## Table of band gaps for crystals of two elements

This table holds calculated band gaps for 7 crystals of two elements. I ran the calculations in VASP at the HSE12 level. The structures used here were relaxed beforehand with HSE06+D3. The column with the mean atomic mass is taken from the formula, not from the calculations.

| crystal | structure | band gap (eV) | mean atomic mass (u) |
|---|---|---|---|
| HfSe2 | R-3m | 1.30 | 112 |
| MoSe2 | R3m | 1.66 | 85 |
| Te2C | P4_2/mnm | 1.86 | 89 |
| HfS2 | CdI2 type | 2.24 | 81 |
| Se2C | P4_2/mnm | 3.53 | 57 |
| CS2 | P4_2/mnm | 4.38 | 25 |
| CO2 | P4_2/mnm | 8.84 | 15 |

Of the crystals listed, CO2 has the largest band gap (8.84 eV) and HfSe2 the smallest band gap (1.30 eV). The band gap and the mean atomic mass tend to move in opposite directions, with some exceptions. I note Te2C and MoSe2 as one departure from the rule. The band gap of Te2C (1.86 eV) is larger than that of MoSe2 (1.66 eV), and still its mean atomic mass, 89 u, is higher than 85 u. A mean band gap of 4.65 eV is found for the 4 crystals that contain carbon, against 1.73 eV for the remaining ones.